# Table of volume per atom, formation energy and density for crystals that contain silicon

We calculated the volume per atom, formation energy and density of 12 crystals that contain silicon with r2SCAN in the unnamed plane-wave code. The table reports the results. No calculation enters the mean atomic mass. It is derived from the formula of each crystal.

| crystal | structure | mean atomic mass (u) | volume per atom (Å³) | formation energy (eV/atom) | density (g/cm³) |
|---|---|---|---|---|---|
| SiGe2Pb | P1 | 95 | 26.0 | 0.1960 | 6.070 |
| ZrRu6Si3Ge3 | P-6m2 | 77 | 14.9 | -0.2698 | 8.563 |
| Si3Ge3Sn2 | P3m1 | 67 | 24.6 | 0.1151 | 4.550 |
| NiIr2RuSi8 | P2/m | 64 | 14.6 | -0.4265 | 7.286 |
| Si3As4 | Fd-3m | 55 | 19.8 | 0.1420 | 4.596 |
| ZrTaVSi6 | P2 | 55 | 14.5 | -0.4346 | 6.252 |
| NbSi2 | P6/mmm | 50 | 14.5 | -0.0282 | 5.673 |
| Si8Ge3Sn2C3 | P3m1 | 45 | 18.5 | 0.5100 | 4.024 |
| Co3Ru2Si10 | R-3m | 44 | 13.4 | -0.3546 | 5.441 |
| ZnIn2SiO6 | P4/mmm | 42 | 10.2 | -1.4773 | 6.827 |
| TiSi | Pnma | 38 | 14.7 | -0.8045 | 4.279 |
| AgSiBO4 | I-4 | 30 | 11.2 | -2.2192 | 4.461 |

At 26.0 Å³, the volume per atom of SiGe2Pb is the largest in the table. At the other end stands ZnIn2SiO6, with 10.2 Å³. Where the formation energy is higher, the volume per atom is usually larger too. The tendency does not hold for Co3Ru2Si10 and TiSi. Although the formation energy is higher for Co3Ru2Si10, at -0.3546 eV/atom compared with -0.8045 eV/atom, its volume per atom of 13.4 Å³ is smaller than the 14.7 Å³ of TiSi. For the 4 crystals that contain germanium, the mean volume per atom is 21.0 Å³. It is 14.1 Å³ for all other crystals.